## Table of mean nearest-neighbour distance, minimum direct gap and maximum zone-centre phonon frequency without LO shift for crystals that contain caesium

The mean nearest-neighbour distance, minimum direct gap and maximum zone-centre phonon frequency without LO shift given here for 9 crystals that contain caesium come from PBE calculations in VASP.

```
crystal,mean nearest-neighbour distance (Å),minimum direct gap (eV),"max. phonon at Γ, no LO shift (cm⁻¹)"
CsCaBr3 (P6_3/mmc),3.122,4.20,266
CsLaCl4 (R-3m),2.970,4.02,233
CsLiS (P6_3/mmc),2.865,2.28,321
CsMgCl3 (P6_3/mmc),2.760,5.11,362
Cs2PdCl6 (Fm-3m),2.658,1.46,317
CsAgO (I4/mmm),2.394,1.45,466
CsBiO2 (C2/c),2.334,2.38,534
CsBiF6 (R-3),2.184,2.92,511
CsLiWO4 (F-43m),2.065,4.46,953
```

CsCaBr3 has the largest mean nearest-neighbour distance in the table (3.122 Å), CsLiWO4 the smallest mean nearest-neighbour distance (2.065 Å). Mean nearest-neighbour distance and maximum zone-centre phonon frequency without LO shift tend to run opposite ways: a larger mean nearest-neighbour distance mostly means a lower maximum zone-centre phonon frequency without LO shift. CsCaBr3 and CsLaCl4 run against the tendency. CsCaBr3 has the larger mean nearest-neighbour distance, 3.122 Å against 2.970 Å, yet the higher maximum zone-centre phonon frequency without LO shift, 266 cm⁻¹ against 233 cm⁻¹.